## A table of minimum direct gaps for crystals of space group R32

We start with 7 crystals of space group R32. Their minimum direct gaps were calculated with r2SCAN+rVV10 in VASP, and the table shows the results. Keep in mind that a different method, PBE, was used to relax the crystal structures before these calculations were done. The mean atomic mass was not obtained from the calculations but simply worked out from each formula.

| crystal | minimum direct gap (eV) | mean atomic mass (u) |
|---|---|---|
| MgHfAl2O6 | 4.3 | 35.28 |
| SrHfAl2O6 | 4.2 | 41.61 |
| BaHfAl2O6 | 3.6 | 46.58 |
| CeAl2PbO6 | 0.5 | 49.73 |
| BaSc2HfO6 | 3.3 | 50.17 |
| SnO2 | 2.5 | 50.24 |
| HfAl2PbO6 | 3.5 | 53.56 |

Crystals with a larger minimum direct gap tend to have a lower mean atomic mass, although the trend is not strict. Look at HfAl2PbO6 and CeAl2PbO6 to see that the rule is not strict: HfAl2PbO6 has a larger minimum direct gap (3.5 eV against 0.5 eV), but a higher mean atomic mass (53.56 u against 49.73 u). At one end of the range is MgHfAl2O6, whose minimum direct gap is largest in the table at 4.3 eV, and at the other end is CeAl2PbO6, whose minimum direct gap is smallest, at 0.5 eV.